Results of a calculation of formation energy and lattice parameter a for crystals of space group I-42d

The table below lists the formation energy and lattice parameter a of 9 crystals of space group I-42d, all of which were calculated with PBEsol+D3(BJ) in SIESTA 5.4.2.

| crystal | formation energy (eV/atom) | a (Å) |
|---|---|---|
| GaCuS2 | -0.7239 | 5.25 |
| MgGeAs2 | -0.1799 | 5.95 |
| MgSiP2 | -0.3688 | 5.75 |
| GaCuSe2 | -0.3277 | 5.57 |
| MgPbP2 | 0.0123 | 5.91 |
| MgHgS2 | -0.9334 | 5.67 |
| ZnGeAs2 | -0.0410 | 5.63 |
| MgHgTe2 | -0.3839 | 6.39 |
| GaCuTe2 | -0.0716 | 5.95 |

The lattice parameter a of MgHgTe2, 6.39 Å, is the largest in the set, whereas that of GaCuS2, 5.25 Å, is the smallest. Sorting the crystals by formation energy does not bring their lattice parameter a into any recognizable order. The series GaCuS2 5.25 Å, GaCuSe2 5.57 Å, GaCuTe2 5.95 Å differs only in one element, which moves down a group of the periodic table, and the lattice parameter a grows with every step.